Listed below are the transverse speed of sound and longitudinal speed of sound of 17 crystals of space group P4/mmm, as calculated with SevenNet-0 in SevenNet.

```
crystal     transverse speed of sound (km/s)  longitudinal speed of sound (km/s)
Pb2SbF                                   1.2                               2.777
Ag6AuPd                                  1.3                               3.348
Ni2W3                                    1.6                               4.707
Pb2TeSe                                  1.6                               3.010
Ta3WMo2                                  1.7                               4.438
MnCo6Pt                                  2.2                               4.695
TiCo6Mo                                  2.5                               5.466
K2ZnCdF6                                 2.5                               4.879
TiPbSeO2                                 2.6                               5.008
CaMgSe2                                  2.8                               5.062
HfTaO4                                   2.8                               5.814
NbMoSi4                                  3.1                               6.702
HfVB2                                    3.4                               6.290
BaSr2Nb3O9                               3.4                               6.699
NaCaO2                                   3.5                               6.425
ZrTaC2                                   3.8                               6.984
KSrNb2O6                                 4.1                               7.470
```

The highest transverse speed of sound in the table is found for KSrNb2O6 (4.1 km/s), and the lowest transverse speed of sound for Pb2SbF (1.2 km/s). A broad positive relation between transverse speed of sound and longitudinal speed of sound is seen: the crystals with a higher transverse speed of sound mostly show a higher longitudinal speed of sound.

Counter to the trend, NaCaO2 shows a longitudinal speed of sound of 6.425 km/s, which is lower than the 6.702 km/s found for NbMoSi4, even though NaCaO2 has the higher transverse speed of sound (3.5 km/s against 3.1 km/s). When the table is divided into the 3 crystals that contain niobium and the others, mean transverse speeds of sound of 3.5 km/s and 2.4 km/s are found, respectively.